The table below gives the density and mean nearest-neighbour distance of 9 elemental crystals, calculated with PBE+D3 in GPAW 26.7.0.

| crystal | density (g/cm³) | mean nearest-neighbour distance (Å) |
|---|---|---|
| In (I4/mmm) | 7.2 | 3.308 |
| Al (fcc) | 2.8 | 2.834 |
| Si (I4_1/amd) | 3.1 | 2.482 |
| Se (P3_221) | 5.1 | 2.431 |
| Ga (fcc) | 6.3 | 2.956 |
| In (hcp) | 7.2 | 3.341 |
| In (P6/mmm) | 7.2 | 3.134 |
| Te (P3_221) | 6.4 | 2.893 |
| Cd (hcp) | 8.7 | 2.985 |

At 3.341 Å, the mean nearest-neighbour distance of In (hcp) is the largest in the table. That of Se, at 2.431 Å, is the smallest. There is a general tendency for the mean nearest-neighbour distance to be larger where the density is higher. An exception can be seen in Se, whose density (5.1 g/cm³) is higher than that of Al (2.8 g/cm³), while its mean nearest-neighbour distance (2.431 Å) is smaller than that of Al (2.834 Å).